# Current results on shear modulus, volume per atom and elastic constant C44 for crystals of space group P4/mmm

So far I have finished 11 crystals of space group P4/mmm. The table shows their shear modulus, volume per atom and elastic constant C44, all calculated with MACE-MPA-0 in MACE 0.3.16. These results do not establish that all of the crystals can be made. Some of them exist so far only on paper.

```json
[
  {"crystal": "Co3Pt2Mo5", "shear modulus (GPa)": 118.62, "volume per atom (Å³)": 14.0, "C44 (GPa)": 140.67},
  {"crystal": "HfNbCN", "shear modulus (GPa)": 165.95, "volume per atom (Å³)": 11.5, "C44 (GPa)": 123.29},
  {"crystal": "Ba2TiTaO6", "shear modulus (GPa)": 86.64, "volume per atom (Å³)": 13.8, "C44 (GPa)": 88.73},
  {"crystal": "NbCrCN", "shear modulus (GPa)": 107.60, "volume per atom (Å³)": 10.0, "C44 (GPa)": 76.76},
  {"crystal": "Ba4Zr5PbO15", "shear modulus (GPa)": 81.75, "volume per atom (Å³)": 15.3, "C44 (GPa)": 70.49},
  {"crystal": "GaCo6PdN2", "shear modulus (GPa)": 73.69, "volume per atom (Å³)": 10.5, "C44 (GPa)": 61.25},
  {"crystal": "La2CuSi", "shear modulus (GPa)": 7.30, "volume per atom (Å³)": 24.9, "C44 (GPa)": 19.52},
  {"crystal": "ZnCuTe2", "shear modulus (GPa)": 22.13, "volume per atom (Å³)": 22.2, "C44 (GPa)": 16.76},
  {"crystal": "RbMg4As2P", "shear modulus (GPa)": 14.43, "volume per atom (Å³)": 25.5, "C44 (GPa)": 7.33},
  {"crystal": "Ca2ScAuO4", "shear modulus (GPa)": 32.55, "volume per atom (Å³)": 14.1, "C44 (GPa)": 6.28},
  {"crystal": "ZrSiN2", "shear modulus (GPa)": 48.86, "volume per atom (Å³)": 11.3, "C44 (GPa)": 4.61}
]
```

- Of the crystals in the table, RbMg4As2P has the largest volume per atom (25.5 Å³) and NbCrCN the smallest volume per atom (10.0 Å³).
- On the whole, a smaller volume per atom is mostly found in the crystals whose shear modulus is higher.
- I note an exception in Co3Pt2Mo5 compared with GaCo6PdN2: its shear modulus is higher (118.62 GPa versus 73.69 GPa), while its volume per atom is larger (14.0 Å³ versus 10.5 Å³).
- The mean volume per atom differs between the two groups, at 10.8 Å³ for the 4 crystals that contain nitrogen and 18.5 Å³ for all others.